This screening covered 11 crystals of space group I-4m2 that contain tellurium. Their maximum zone-centre phonon frequency without LO shift, lattice parameter a and shear modulus were computed with PBEsol in VASP and are collected in the table.

\begin{tabular}{lrrr}
\hline
crystal & max. phonon at Γ, no LO shift (cm⁻¹) & a (Å) & shear modulus (GPa) \\
\hline
Be2Cd3TeS4 & 522.76 & 3.874 & 18.46 \\
Mg2Cd3TeS4 & 355.51 & 4.206 & 16.33 \\
Mg5TeSe4 & 317.38 & 4.279 & 14.10 \\
KLiHgTe2 & 274.68 & 4.494 & 8.20 \\
Zn3TeSe2 & 218.37 & 4.100 & 26.48 \\
In2CuAsTe2 & 207.32 & 4.360 & 22.18 \\
Zn3Hg2Te5 & 184.84 & 4.408 & 19.02 \\
ZnHg2Te3 & 168.97 & 4.495 & 16.41 \\
Cd3Te2Se & 167.64 & 4.507 & 14.36 \\
Cd2HgTe3 & 147.79 & 4.611 & 14.03 \\
CdHg2Te3 & 145.89 & 4.621 & 13.87 \\
\hline
\end{tabular}

In this set, a larger lattice parameter a generally comes with a lower maximum zone-centre phonon frequency without LO shift, although the relation is not strict. Mg5TeSe4 goes against the trend when set beside Zn3TeSe2. Its lattice parameter a is larger, 4.279 Å against 4.100 Å, while its maximum zone-centre phonon frequency without LO shift is higher, 317.38 cm⁻¹ against 218.37 cm⁻¹. If we split the table into crystals that contain mercury and those that do not, the 5 in the first group have a mean maximum zone-centre phonon frequency without LO shift of 184.43 cm⁻¹ and the rest a mean of 298.16 cm⁻¹. CdHg2Te3 and Be2Cd3TeS4 mark the lower and upper limits of the maximum zone-centre phonon frequency without LO shift, with 145.89 cm⁻¹ and 522.76 cm⁻¹ respectively.